**Crystals that contain iodine: calculated minimum direct gaps**

For 14 crystals that contain iodine, the minimum direct gaps were calculated with LDA using Elk, and the results are collected in the table below. The geometries used here were obtained from an earlier relaxation with PBE+D3(BJ). The mean atomic mass is derived from the formula alone and is included for reference.

\begin{tabular}{lrrr}
\hline
crystal & structure & mean atomic mass (u) & minimum direct gap (eV) \\
\hline
PbI2 & CdI2 type & 153.7 & 2.003 \\
CdHgI4 & P-4m2 & 136.8 & 1.240 \\
HgIBr & P-4m2 & 135.8 & 0.663 \\
HfAsI & P3m1 & 126.8 & 1.659 \\
SbI3 & R-3 & 125.6 & 1.922 \\
SnI4 & P2/c & 125.3 & 0.301 \\
BiIO & P4/nmm & 117.3 & 1.729 \\
CaCdI4 & P2/m & 110.0 & 2.141 \\
CdIBr & P-4m2 & 106.4 & 1.568 \\
Ag4I3Cl & P3m1 & 106.0 & 0.858 \\
LiAsI4 & C2/m & 98.2 & 1.373 \\
CuI & zinc blende & 95.2 & 1.020 \\
MgI2 & CdI2 type & 92.7 & 3.483 \\
MgCdPI & P3m1 & 73.6 & 0.266 \\
\hline
\end{tabular}

The minimum direct gap does not appear to follow the mean atomic mass in any consistent way here. A near-identical mean atomic mass, 125.6 u for SbI3 and 125.3 u for SnI4, does not bring a similar minimum direct gap. The values are 1.922 eV and 0.301 eV.